The following table gives the work function, mean nearest-neighbour distance and band gap for 14 films that contain oxygen. The values are results of PBEsol calculations run in GPAW.

| crystal | crystal structure | film | work function (eV) | mean nearest-neighbour distance (Å) | band gap (eV) |
|---|---|---|---|---|---|
| CrPbO4(010) | Cmmm | 6.7 Å | 5.95 | 1.95 | 0.000 |
| WO3(11-20) | P6/mmm | 4.9 Å | 5.83 | 1.81 | 0.000 |
| RuO2(100) | rutile | 8.9 Å | 5.66 | 1.91 | 0.000 |
| TaNb3O8(010) | Cmmm | 3.5 Å | 5.49 | 1.96 | 0.000 |
| WMoO4(010) | Cmmm | 7.0 Å | 5.46 | 1.93 | 0.000 |
| V5Se2O8(100) | – | 11 Å, Se at the surface | 5.18 | 1.92 | 0.000 |
| ZnO(110) | rock salt | 7.5 Å | 5.01 | 2.06 | 0.000 |
| Ge3Sn3Se4O8(010) | – | 7 Å, Se at the surface | 4.96 | 2.02 | 0.000 |
| CdO(110) | – | 8 Å, Cd at the surface | 4.92 | 2.28 | 0.000 |
| VO2(001) | P4_2/mnm | 7.0 Å | 4.78 | 1.82 | 0.000 |
| HfSO(100) | – | 7 Å, S at the surface | 4.22 | 2.17 | 0.000 |
| MnZnO2(11-20) | P-6m2 | 3.6 Å | 3.51 | 1.96 | 0.000 |
| Y2TeO2(100) | I4/mmm | 5.8 Å | 3.38 | 2.35 | 0.000 |
| Ce2BiO2(101) | I4/mmm | 3.8 Å | 2.37 | 2.38 | 0.000 |

The mean nearest-neighbour distance ranges from 1.81 Å for WO3(11-20) to 2.38 Å for Ce2BiO2(101). In general, the mean nearest-neighbour distance is smaller where the work function is larger. The trend does not hold for all pairs. The work function of TaNb3O8(010) is larger than that of VO2(001) (5.49 eV against 4.78 eV), but its mean nearest-neighbour distance is larger (1.96 Å against 1.82 Å).